The table contains 12 point defects in crystals that contain zinc together with their distance to the site's neighbours and maximum gap near the Fermi level, which were calculated with r2SCAN+rVV10 in the unnamed code.

```
crystal        crystal structure                      defect  mean distance to neighbours (Å)  max. gap near the Fermi level (eV)
MgZnO2                       R3m                      25% Al                             1.80                               1.795
ZnSnO3                       R-3  Nb-doped, cell of 40 atoms                             2.02                               2.309
ZnO                  zinc blende  Mn-doped, cell of 54 atoms                             2.02                               0.573
ZnMoO4                      P2/c  Cu-doped, cell of 24 atoms                             2.07                               0.699
ZnCu2GeS4                  I-42m  Si-doped, cell of 40 atoms                             2.15                               0.926
ZnAlGaO4                    Imma  Sb-doped, cell of 28 atoms                             2.19                               1.110
ZnGaNO                    Pca2_1  As-doped, cell of 32 atoms                             2.29                               1.321
ZnSnP2                     I-42d  Pb-doped, cell of 40 atoms                             2.60                               1.082
Zn3Al2Se6                     R3  Bi-doped, cell of 44 atoms                             2.65                               1.641
ZnTe                 zinc blende                     3.7% Al                             2.66                               1.757
ZnS                  zinc blende  Sn-doped, cell of 32 atoms                             2.71                               1.458
Mg2ZnCd2HgTe6                 C2                      25% In                             2.92                               1.067
```

At the top end, the distance to the site's neighbours of Mg2ZnCd2HgTe6 with 25% In was 2.92 Å. At the bottom end was MgZnO2 with 25% Al, with a distance to the site's neighbours of 1.80 Å. The distance to the site's neighbours and the maximum gap near the Fermi level did not appear to be related in any clear way. Averaged over the 6 crystals that contain oxygen, the distance to the site's neighbours was 2.06 Å. For the other crystals it was 2.62 Å.